Density and mean nearest-neighbour distance for a set of crystals that contain carbon

LDA calculations in SIESTA give the density and mean nearest-neighbour distance of the 14 crystals that contain carbon listed here.

| crystal | density (g/cm³) | mean nearest-neighbour distance (Å) |
|---|---|---|
| W3C (Pnma) | 18.470 | 2.1594 |
| Zr2Hf2C3N (R3m) | 10.122 | 2.2689 |
| Ta3Ge2Pb3C4 (P3m1) | 10.040 | 2.2082 |
| Ge3Sn2Pb4C3 (P3m1) | 8.065 | 2.4927 |
| Nb3VC2 (P3m1) | 7.612 | 2.1243 |
| TiSnPbC (Pmm2) | 7.556 | 2.2505 |
| TaNb2V3C6 (P-6) | 7.511 | 2.0256 |
| Y3TlC (Pm-3m) | 7.146 | 2.6119 |
| Zr4CN (P2/c) | 6.684 | 2.2350 |
| Zr3C (P6_322) | 6.541 | 2.2696 |
| SiGe5C4 (Cm) | 5.567 | 1.9982 |
| SrZrC2I2 (Cm) | 5.462 | 2.2624 |
| Ti3Ge2SnC2 (P3m1) | 5.327 | 2.1967 |
| Si4GeC3 (Pmm2) | 3.438 | 1.9550 |

No clear link between density and mean nearest-neighbour distance appears in these data. Y3TlC has the largest mean nearest-neighbour distance, 2.6119 Å, and Si4GeC3 the smallest, 1.9550 Å.